Below are 9 crystals of space group R3m. We calculated their bulk modulus and Young's modulus with PBEsol, using VASP 6.6.1.

\begin{tabular}{lrr}
\hline
crystal & bulk modulus (GPa) & Young's modulus (GPa) \\
\hline
AlGa4As2P3 & 78.8 & 118.92 \\
Sn2Pb3Se3S2 & 56.1 & 79.53 \\
Zn4HgS5 & 73.5 & 76.88 \\
MgAlSbTe & 44.0 & 48.58 \\
CaLi4MgSi2 & 27.4 & 43.42 \\
Cd3HgSe3S & 54.1 & 41.65 \\
Cd4HgSe4S & 53.5 & 41.22 \\
Mg2TeS & 44.1 & 38.94 \\
Li3VTe3S & 9.6 & 10.27 \\
\hline
\end{tabular}

AlGa4As2P3 has the highest Young's modulus in the table, with 118.92 GPa. Li3VTe3S has the lowest Young's modulus, with 10.27 GPa. Crystals with a higher bulk modulus tend to have a higher Young's modulus as well.

Compare Cd3HgSe3S (bulk modulus 54.1 GPa, Young's modulus 41.65 GPa) with MgAlSbTe (bulk modulus 44.0 GPa, Young's modulus 48.58 GPa). Cd3HgSe3S has the higher bulk modulus, yet the lower Young's modulus. Of the crystals listed, 3 contain tellurium. Their Young's modulus averages 32.60 GPa, against 66.94 GPa for the others.